The table below lists the density, formation energy and mean nearest-neighbour distance of 14 crystals that contain strontium, calculated with MACE-MPA-0 in MACE 0.3.16. Note on the columns: the mean atomic mass is obtained from the formula, not from the calculations. These results say nothing about whether each crystal can be made, and some of the crystals are known only from calculations.

| crystal | structure | density (g/cm³) | mean atomic mass (u) | formation energy (eV/atom) | mean nearest-neighbour distance (Å) |
|---|---|---|---|---|---|
| Sr2CN2Cl2 | C2/m | 3.1 | 40.88 | -1.70 | 2.1450 |
| BaSrV2S6 | P-6m2 | 4.0 | 51.92 | -1.31 | 2.5593 |
| Sr6SiGeO2 | Imm2 | 4.3 | 65.84 | -1.43 | 2.6698 |
| Sr2TaAlS6 | C2/m | 4.4 | 57.55 | -1.36 | 2.5284 |
| Sr5CaGeSnO2 | Amm2 | 4.5 | 70.15 | -1.53 | 2.6812 |
| BaSrAs | Imm2 | 4.6 | 99.96 | -0.81 | 3.2857 |
| SrZrO3 | P4mm | 5.1 | 45.37 | -3.36 | 2.1898 |
| BaSrTi2O6 | I4mm | 5.4 | 41.67 | -3.26 | 2.0837 |
| Sr2TiGeO6 | Fm-3m | 5.5 | 39.17 | -2.86 | 2.0904 |
| SrCaRu2O6 | P4_2/mcm | 5.8 | 42.58 | -1.91 | 2.0982 |
| SrCaHfTiO6 | I-4 | 5.9 | 45.00 | -3.40 | 2.1015 |
| Ba2SrNb3O9 | P-3m1 | 6.2 | 52.33 | -2.91 | 2.2300 |
| SrRuO3 | Imma | 6.3 | 47.34 | -1.92 | 2.1083 |
| SrBiO3 | P2_1/c | 7.2 | 68.92 | -2.01 | 2.2519 |

The formation energy is highest for BaSrAs and lowest for SrCaHfTiO6, at -0.81 eV/atom and -3.40 eV/atom respectively. In general, the higher the formation energy, the larger the mean nearest-neighbour distance, although the trend is not strict. Compare SrCaRu2O6 and SrZrO3: the formation energy is -1.91 eV/atom for SrCaRu2O6 and -3.36 eV/atom for SrZrO3, so SrCaRu2O6 has the higher formation energy. Its mean nearest-neighbour distance, however, is smaller: 2.0982 Å against 2.1898 Å. For the 3 entries that contain titanium, the formation energy averages -3.17 eV/atom. For all other entries it averages -1.84 eV/atom.